Listed are 7 crystals that contain oxygen and their band gaps. The calculations used TPSS and were carried out in Quantum ESPRESSO 7.5. The crystal structures were relaxed beforehand with HSE06. No calculation lies behind the mean atomic mass. It follows directly from the formula.

| crystal | structure | band gap (eV) | mean atomic mass (u) |
|---|---|---|---|
| Ba2HfTiO6 | P4mm | 2.747 | 59.7 |
| CaSiO3 | cubic perovskite | 4.462 | 23.2 |
| La2O3 | P-3m1 | 4.050 | 65.2 |
| Al2O3 | R-3c | 6.599 | 20.4 |
| SiO2 | P4_12_12 | 6.163 | 20.0 |
| ScAlO3 | R-3c | 4.248 | 24.0 |
| Nb2MoO8 | Cmm2 | 1.548 | 37.3 |

At one end of the band gap column stands Al2O3 with 6.599 eV. At the other end stands Nb2MoO8 with 1.548 eV. The mean atomic mass mostly runs against the band gap. A larger band gap usually comes with a lower mean atomic mass. Compare La2O3 with Nb2MoO8. With 4.050 eV against 1.548 eV, La2O3 has the larger band gap. Its mean atomic mass, however, is higher, at 65.2 u against 37.3 u.